The following table reports calculated values of the minimum optical phonon frequency and maximum zone-centre phonon frequency without LO shift for 6 crystals of space group Pnma that contain oxygen, obtained at the rigid-ion Morse level in LAMMPS.

| crystal | min. optical phonon at Γ (cm⁻¹) | max. phonon at Γ, no LO shift (cm⁻¹) |
|---|---|---|
| SrCaO2 | 36 | 637.00 |
| Ba2SnO4 | −108 | 775.06 |
| MgGeO3 | 130 | 914.17 |
| ZnSiO3 | 106 | 938.29 |
| Al2SnO5 | −95 | 940.48 |
| Al2GeO5 | 91 | 988.45 |

Within this table, the maximum zone-centre phonon frequency without LO shift and the minimum optical phonon frequency show no clear relation to each other. The maximum zone-centre phonon frequency without LO shift spans the range from 637.00 cm⁻¹ for SrCaO2 to 988.45 cm⁻¹ for Al2GeO5.

In the table of phonon frequencies, negative values denote imaginary frequencies, and their presence indicates that the structure is not stable in this form.